The volume per atom, elastic constant C44 and transverse speed of sound shown here were calculated for 11 crystals of space group I4/mmm with LAMMPS 22 Jul 2025 at the EAM level. The mean atomic mass is not a calculated result. It follows from the chemical formula.

| crystal | mean atomic mass (u) | volume per atom (Å³) | C44 (GPa) | transverse speed of sound (km/s) |
|---|---|---|---|---|
| Au8Pt | 197 | 16.76 | 44 | 1.2 |
| Cu2Pb | 111 | 17.85 | 27 | 1.5 |
| Ag5Au4 | 147 | 16.86 | 50 | 1.5 |
| MgPd2Pt5 | 152 | 15.20 | 70 | 1.8 |
| CuPt8 | 180 | 14.55 | 92 | 1.9 |
| Ta8Pd | 173 | 17.94 | 82 | 2.0 |
| Fe3Pd2 | 76 | 12.75 | 102 | 2.2 |
| Co2Ag | 75 | 13.33 | 78 | 2.3 |
| Al4Pt | 61 | 15.78 | 45 | 2.5 |
| CoCu3 | 62 | 11.64 | 87 | 2.5 |
| FeCo2Ni | 58 | 11.19 | 108 | 2.6 |

At 108 GPa, the elastic constant C44 of FeCo2Ni is the highest in the table. At 27 GPa, that of Cu2Pb is the lowest. For most crystals, the higher the elastic constant C44, the smaller the volume per atom.

Compare Ta8Pd and Al4Pt. With 82 GPa, the elastic constant C44 of Ta8Pd is higher than the 45 GPa of Al4Pt, yet its volume per atom, 17.94 Å³, is larger than 15.78 Å³. The 3 crystals that contain cobalt have a mean elastic constant C44 of 91 GPa, the others one of 64 GPa.